### Calculated elastic constant C11, elastic constant C12 and Young's modulus for crystals that contain arsenic

The table lists elastic constant C11, elastic constant C12 and Young's modulus for 10 crystals that contain arsenic, all calculated with PET-OMAD-S in UPET.

```
crystal                C11 (GPa)  C12 (GPa)  Young's modulus (GPa)
AlGaSbAs (R3m)                97         31                   76.8
V6SiAs (Pm-3)                328        116                  244.9
TaAs (rock salt)             333         81                  107.0
AlIn2SbAs2 (I-4m2)            86         26                   60.4
HgGeAsN (P3m1)               116         53                   77.2
Zn4InAs3 (P4/mmm)            100         20                   39.0
AlGaIn2As4 (P3m1)             99         44                   74.6
Be2Pb2AsP3 (R3m)             112         38                   83.6
GaBAs2 (P3m1)                156         53                  133.2
ZrCoAs (half-Heusler)        264         92                  203.5
```

The highest elastic constant C12 in the table is that of V6SiAs (116 GPa), the lowest that of Zn4InAs3 (20 GPa). Most crystals with a higher elastic constant C12 have a higher Young's modulus too, but the trend is not strict. TaAs goes against this: its elastic constant C12 is higher than that of GaBAs2 (81 GPa against 53 GPa), yet its Young's modulus of 107.0 GPa is lower than the 133.2 GPa of GaBAs2.